# Crystals that contain zirconium: volume per atom, density and band gap

Below you'll find volume per atom, density and band gap for 13 crystals that contain zirconium. These are calculated values (AM05, run in VASP 6.6.1).

| crystal | structure | volume per atom (Å³) | density (g/cm³) | band gap (eV) |
|---|---|---|---|---|
| Sr2ZrSnO6 | I4/m | 13.6 | 5.883 | 4.07 |
| ZrHfO4 | Pc | 11.1 | 8.344 | 3.92 |
| Zr3HfO8 | C2/m | 12.7 | 6.344 | 3.62 |
| BaZrO3 | I4/mcm | 14.7 | 6.268 | 3.25 |
| ZrTiPb2O6 | R3m | 13.4 | 8.046 | 2.58 |
| ZrS2 | Pca2_1 | 19.5 | 4.407 | 0.86 |
| Sr2ZrNbO6 | P4/mmm | 13.6 | 5.565 | 0.00 |
| ZrTiV2Si8 | C222 | 13.6 | 4.725 | 0.00 |
| Ca2ZrTaO6 | P4/mmm | 13.2 | 5.628 | 0.00 |
| ZrAl3 | I4/mmm | 17.0 | 4.200 | 0.00 |
| ZrSi2 | Fddd | 16.1 | 5.070 | 0.00 |
| ZrWN2 | Imm2 | 10.9 | 11.542 | 0.00 |
| Sr2ZrRuO6 | P4/mmm | 13.1 | 5.891 | 0.00 |

Going up in volume per atom, the density mostly goes down: a larger volume per atom tends to come with a lower density. BaZrO3 doesn't fit that tendency. Its volume per atom is larger than that of Ca2ZrTaO6 (14.7 Å³ against 13.2 Å³), yet its density is higher (6.268 g/cm³ against 5.628 g/cm³). BaZrO3 has the larger volume per atom but is still the denser of the two, because its atoms are heavier on average: 55 u against 45 u for Ca2ZrTaO6. Density is mean atomic mass over volume per atom, so that accounts for it fully. The same thing happens with ZrTiPb2O6 and Sr2ZrRuO6. The volume per atom of ZrTiPb2O6 is larger than that of Sr2ZrRuO6 (13.4 Å³ vs. 13.1 Å³), yet its density is higher (8.046 g/cm³ vs. 5.891 g/cm³). Even though its atoms take up more room, ZrTiPb2O6 comes out denser than Sr2ZrRuO6. The reason is the mean atomic mass, 65 u for ZrTiPb2O6 versus 46 u for Sr2ZrRuO6. Since density is that mass divided by the volume per atom, the heavier atoms more than make up for the extra volume. ZrHfO4 and ZrWN2 are practically tied on volume per atom (11.1 Å³ vs. 10.9 Å³), while the density differs clearly (8.344 g/cm³ vs. 11.542 g/cm³).